Films with (010) faces: ionisation energy and band gap

The table below gives the ionisation energy and band gap of 13 films with (010) faces. All values were obtained from r2SCAN calculations carried out in GPAW. Structural relaxation had been performed separately, using PBE, before the properties were calculated.

\begin{tabular}{lrrrr}
\hline
crystal & crystal structure & film & ionisation energy (eV) & band gap (eV) \\
\hline
Cu2SnS3(010) & Cc & 5.8 Å & 5.1 & 0.2 \\
Ga5SbAs4(010) & Cm & 6.2 Å & 5.2 & 0.5 \\
AlGa5As6(010) & Cm & 12.2 Å & 5.3 & 1.3 \\
LiBC5(010) & Amm2 & 11.5 Å & 5.3 & 0.3 \\
B5P3N2(010) & Imm2 & 14.8 Å & 5.4 & 0.2 \\
AlIn4As5(010) & Cm & 4.3 Å & 5.5 & 1.9 \\
Ga3As2P(010) & Imm2 & 6.0 Å & 5.5 & 0.7 \\
Li2ZrO3(010) & C2/c & 13.6 Å & 5.6 & 3.4 \\
Al3GaAs3P(010) & Cm & 4.0 Å & 5.9 & 2.3 \\
AlGa2N3(010) & Imm2 & 19.1 Å & 6.1 & 2.5 \\
Ga3AlN4(010) & Cm & 6.4 Å & 6.1 & 2.4 \\
GaInS3(010) & Cm & 7.7 Å & 6.6 & 2.3 \\
HfTiS4(010) & Pc & 6.2 Å & 6.9 & 1.5 \\
\hline
\end{tabular}

The band gap and the ionisation energy broadly increase together across the table. Li2ZrO3(010) and HfTiS4(010) depart from this pattern: with 3.4 eV against 1.5 eV, Li2ZrO3(010) has the larger band gap, yet its ionisation energy of 5.6 eV is lower than the 6.9 eV found for HfTiS4(010). The highest ionisation energy in the table is that of HfTiS4(010) (6.9 eV), and the lowest is that of Cu2SnS3(010) (5.1 eV).